**Computed surface energy and mean nearest-neighbour distance for a set of films that contain zirconium**

The table holds surface energy and mean nearest-neighbour distance for 17 films that contain zirconium. The values come from PET-OMAD-S calculations run in UPET 0.3.1.

```
crystal          crystal structure    film  surface energy (J/m²)  mean nearest-neighbour distance (Å)
ZrTa2C3(001)                  Immm   9.6 Å                   4.11                               2.1888
Zr3CN2(10-10)                P-3m1   5.6 Å                   3.00                               2.0882
ZrSi(100)                     Pnma  13.9 Å                   2.37                               2.5748
ZrCuSi2(100)                P4/nmm   7.4 Å                   2.00                               2.4519
ZrTiSi2(100)                P2_1/m  10.3 Å                   1.89                               2.5447
ZrHfC2(110)                 P4/mmm   9.3 Å                   1.86                               2.2556
Zr4AgAu(101)                P4/mmm  12.5 Å                   1.86                               2.9244
ZrHf(10-10)                   R-3m   6.3 Å                   1.71                               2.9807
ZrHfCN(110)                 P4/mmm   6.9 Å                   1.66                               2.2344
Zr2Sb(100)                  I4/mmm   6.1 Å                   1.57                               2.8918
ZrPtSi2(100)                Pmn2_1   6.1 Å                   1.39                               2.5263
ZrHfNbN3(010)                 Imm2   9.0 Å                   1.34                               2.1752
ZrTiN2(010)                   Pmmn   8.8 Å                   1.28                               2.1108
Zr2TiN3(001)                I4/mmm  20.3 Å                   1.17                               2.1625
ZrTe(001)                     Pnma  10.5 Å                   1.04                               2.7966
ZrCu2WO6(11-20)                R-3  10.4 Å                   0.87                               1.8749
ZrTiS4(010)                 P2_1/m   5.5 Å                   0.87                               2.3321
```

In this table, mean nearest-neighbour distance and surface energy show no clear relation. ZrTa2C3(001) and ZrHfNbN3(010) have nearly the same mean nearest-neighbour distance (2.1888 Å and 2.1752 Å) but clearly different surface energy (4.11 J/m² and 1.34 J/m²).